## Formation energy, volume per atom and maximum atomic spin moment of crystals of space group Pbcm

This screening covered 8 crystals of space group Pbcm. Their formation energy, volume per atom and maximum atomic spin moment were computed with PBE in VASP 6.6.1 and are collected in the table.

```
crystal    formation energy (eV/atom)  volume per atom (Å³)  max. spin moment of an atom (μB)
HfAl2Co2                        −0.50                 14.17                              0.68
Ca3Mn2Ga2                       −0.09                 23.81                              3.39
Lu3Ni2Ge2                       −0.73                 18.52                              0.00
LaVSb3                          −0.59                 25.97                              1.27
LaFeSb3                         −0.52                 24.73                              1.48
SrGaCo                          −0.10                 21.06                              0.10
ScMn2Si2                        −0.56                 13.77                              2.27
La3Ga2Co2                       −0.40                 22.35                              0.00
```

Of all the crystals in the table, Ca3Mn2Ga2 has the highest formation energy (−0.09 eV/atom) and Lu3Ni2Ge2 has the lowest formation energy (−0.73 eV/atom). Across the table, the formation energy does not follow the maximum atomic spin moment in any obvious way. If we split the table into crystals that contain gallium and those that do not, the 3 in the first group have a mean formation energy of −0.20 eV/atom and the rest a mean of −0.58 eV/atom.